We calculated the lattice parameter a and density of states near the Fermi level of 6 crystals of space group P4/m that contain boron with PBEsol, using GPAW, and collect the results in the table below.

```
crystal,a (Å),DOS within 0.2 eV of the Fermi level (states/eV per atom)
MnCr4FeB4,5.46,0.77
MnFeMo4B4,5.72,0.48
MnFeW4B4,5.73,0.44
LaYB4C4,5.36,0.19
CaTiB4C4,5.28,0.13
SrScB4C4,5.34,0.13
```

In general, the lattice parameter a increases with the density of states near the Fermi level, so that a higher density of states near the Fermi level mostly goes along with a larger lattice parameter a. For MnCr4FeB4 and MnFeW4B4 the trend is reversed: MnCr4FeB4 has the higher density of states near the Fermi level of the two (0.77 states/eV per atom against 0.44 states/eV per atom), while its lattice parameter a is smaller (5.46 Å against 5.73 Å). The lattice parameter a ranges from 5.28 Å for CaTiB4C4 to 5.73 Å for MnFeW4B4.